## Films with (11-20) faces, with calculated ionisation energy, band gap and electron affinity

Listed here are 12 films with (11-20) faces together with their ionisation energy, band gap and electron affinity. The values were computed with WC in SIESTA 5.4.2. The structures used were those relaxed previously with r2SCAN, a separate method.

```
crystal,crystal structure,film,ionisation energy (eV),band gap (eV),electron affinity (eV)
SrCuAs(11-20),P6_3/mmc,8.4 Å,3.10,0.7,2.401
GeSn4Te4Se(11-20),R3m,8.7 Å,4.67,0.7,3.934
TiSiC2(11-20),P3m1,6.5 Å,3.93,0.8,3.169
Ga2In3As5(11-20),R3m,8.4 Å,4.93,1.1,3.861
K4HgP2(11-20),R-3m,5.6 Å,1.51,1.1,0.436
AlGa2As3(11-20),P3m1,8.0 Å,5.05,1.1,3.948
GaInO3(11-20),R3c,10.5 Å,6.92,1.4,5.560
ZnIn4P4S(11-20),R3m,8.2 Å,5.25,1.4,3.845
GaAlN2(11-20),P3m1,7.9 Å,5.64,2.2,3.472
BaS(11-20),NiAs type,4.4 Å,4.36,2.2,2.148
MgHgTe2(11-20),R3m,4.6 Å,5.54,2.2,3.314
Zn5Te4Se(11-20),R3m,4.2 Å,5.55,2.8,2.781
```

The data show that a larger band gap is usually found alongside a higher ionisation energy. An exception is found in GeSn4Te4Se(11-20) and K4HgP2(11-20): the ionisation energy of GeSn4Te4Se(11-20) is higher (4.67 eV against 1.51 eV), but its band gap of 0.7 eV is smaller than the 1.1 eV of K4HgP2(11-20). The tendency is broken by AlGa2As3(11-20) and BaS(11-20) as well. The ionisation energy is higher for AlGa2As3(11-20) (5.05 eV) than for BaS(11-20) (4.36 eV), while the band gap of AlGa2As3(11-20) (1.1 eV) is smaller than the band gap of BaS(11-20) (2.2 eV). The ionisation energy ranges from 1.51 eV for K4HgP2(11-20) to 6.92 eV for GaInO3(11-20).